# Calculated mean nearest-neighbour distance, density and formation energy of crystals of space group F-43m

This table covers 18 crystals of space group F-43m. For each, it gives the mean nearest-neighbour distance, density and formation energy. We calculated them with LDA in SIESTA.

| crystal | mean nearest-neighbour distance (Å) | density (g/cm³) | formation energy (eV/atom) |
|---|---|---|---|
| ZnCdRh4O8 | 2.02 | 7.6 | -1.307 |
| AlNiRu2 | 2.54 | 9.5 | -0.072 |
| LiMgAuSn | 2.83 | 8.3 | -0.463 |
| AlNiCu2 | 2.44 | 7.9 | -0.283 |
| LiMgPtSn | 2.76 | 8.8 | -0.697 |
| CdZnS2 | 2.37 | 4.7 | -0.767 |
| BaSiSO6 | 1.85 | 5.2 | -1.850 |
| BeSO4 | 1.49 | 2.0 | -2.015 |
| Ag8SO3 | 2.05 | 7.0 | -0.029 |
| HfAlIrRu | 2.68 | 14.0 | -0.981 |
| Mg2SeS | 2.48 | 2.7 | -1.390 |
| HfSiO4 | 1.67 | 3.3 | -3.268 |
| Ni2CuAg | 2.48 | 10.2 | 0.261 |
| Li2AuSb | 2.80 | 8.2 | -0.565 |
| Li2AgSb | 2.81 | 5.9 | -0.499 |
| Mg4SiSnO8 | 1.87 | 4.3 | -2.924 |
| LiInAuSn | 2.93 | 9.4 | -0.231 |
| AlNiAg2 | 2.64 | 8.8 | -0.075 |

The mean nearest-neighbour distance tends to follow the density. When the density is higher, the mean nearest-neighbour distance is mostly larger. An exception is Ni2CuAg. Its density of 10.2 g/cm³ is higher than the 5.9 g/cm³ of Li2AgSb. Its mean nearest-neighbour distance of 2.48 Å is smaller than the 2.81 Å of Li2AgSb. The smallest mean nearest-neighbour distance belongs to BeSO4 (1.49 Å). The largest belongs to LiInAuSn (2.93 Å). LDA usually gives volumes slightly smaller than measured. Densities therefore come out slightly too high.